## Computed mean nearest-neighbour distance and density of states near the Fermi level of selected crystals of space group I4/mmm

Calculations with r2SCAN+rVV10 in VASP were carried out for 14 crystals of space group I4/mmm, and the resulting mean nearest-neighbour distance and density of states near the Fermi level are collected below. The column of mean atomic mass is derived from the chemical formula alone.

```
crystal   mean nearest-neighbour distance (Å)  DOS within 0.2 eV of the Fermi level (states/eV per atom)  mean atomic mass (u)
LaRh2Ge2                                 2.62                                                      0.492                    98
Al2Mo                                    2.67                                                      0.857                    50
Sr2RuO4                                  2.11                                                      0.487                    49
Ti2CO2                                   2.04                                                      0.083                    28
WSi2                                     2.59                                                      0.069                    80
Ni                                       2.41                                                      1.043                    59
Cr2Al                                    2.43                                                      0.771                    44
Al2SeO2                                  2.12                                                      0.129                    33
CoNi2Si6                                 2.30                                                      0.129                    38
Sn2CS2                                   2.40                                                      0.262                    63
PtBi2                                    2.96                                                      0.441                   204
Nb2W                                     2.79                                                      0.948                   123
Hf2Ag                                    2.98                                                      0.352                   155
Br                                       2.84                                                      0.418                    80
```

On the whole, the mean atomic mass is higher where the mean nearest-neighbour distance is larger, although the tendency is not strict. The tendency does not hold for Al2Mo compared with WSi2. With mean nearest-neighbour distance values of 2.67 Å and 2.59 Å, their mean atomic masses are 50 u and 80 u, so the mean atomic mass of Al2Mo is lower.

Likewise, the tendency is not followed by Cr2Al and Sn2CS2. A larger mean nearest-neighbour distance is found for Cr2Al than for Sn2CS2 (2.43 Å and 2.40 Å, respectively), while the mean atomic mass of Cr2Al, at 44 u, is lower than that of Sn2CS2, at 63 u. For Hf2Ag, a mean nearest-neighbour distance of 2.98 Å is obtained, the largest in the table. The smallest, 2.04 Å, is obtained for Ti2CO2.